I've put the elastic constant C12, Poisson's ratio, Debye temperature and band gap of 6 crystals of space group P6_3/mmc that contain arsenic into the table below. The figures come from PBE calculations run in VASP.

```
crystal,C12 (GPa),Poisson's ratio,elastic Debye temperature (K),band gap (eV)
Li3As,18.9,0.1667,453,0.64
NaBeAs,33.9,0.2040,401,1.30
LiBeAs,49.4,0.2104,436,1.33
NaMgAs,42.7,0.2320,282,0.43
TiAs,74.9,0.2483,447,0.00
NaCuAs,58.5,0.2949,257,0.00
```

On the whole, crystals with a larger band gap have a lower Poisson's ratio, though not without exceptions. Take LiBeAs and Li3As, which do not fit: the band gap of LiBeAs is larger (1.33 eV, against 0.64 eV for Li3As), whilst its Poisson's ratio is higher (0.2104, against 0.1667).